Computed minimum direct gap, ionisation energy and electron affinity, sheets that contain selenium

The data set covers 11 sheets that contain selenium. Their minimum direct gap, ionisation energy and electron affinity are computed values, from LDA calculations run in PySCF 2.15.1. The calculations use structures previously relaxed with a different method, PBE+D3(BJ).

| crystal | form | minimum direct gap (eV) | ionisation energy (eV) | electron affinity (eV) |
|---|---|---|---|---|
| BiSbTe2Se | parallel, Te over Te | 0.737 | 5.22 | 4.7 |
| HfSe2 | 3 layers | 1.537 | 5.74 | 5.2 |
| Cu2WSe2S2 | 2 layers | 1.550 | 5.65 | 4.3 |
| PtSnSe4 | 2 layers | 0.725 | 5.45 | 4.9 |
| BiSbTeSe2 | single layer | 1.150 | 5.70 | 4.9 |
| GeSn3Se8 | 2 layers | 0.334 | 6.11 | 5.9 |
| ZrSeS | turned 180°, S over Zr | 1.086 | 5.95 | 5.5 |
| MoTeSe | 4 layers | 1.332 | 4.34 | 3.9 |
| MoSe2 | turned 180°, Se over Mo | 1.546 | 5.14 | 4.1 |
| MoSeS | 4 layers | 1.628 | 4.72 | 4.1 |
| HfSnSe4 | 2 layers | 0.817 | 5.92 | 5.5 |

There is a broad tendency for a larger electron affinity to go with a higher ionisation energy. BiSbTe2Se and Cu2WSe2S2 go against this tendency. The electron affinity of BiSbTe2Se is larger (4.7 eV compared with 4.3 eV), but its ionisation energy, at 5.22 eV, is lower than the 5.65 eV of Cu2WSe2S2. The 3 crystals that contain molybdenum have a mean electron affinity of 4.0 eV. For the remaining entries the mean is 5.1 eV. GeSn3Se8 has the largest electron affinity of all entries, at 5.9 eV. At the other end is MoTeSe, with 3.9 eV.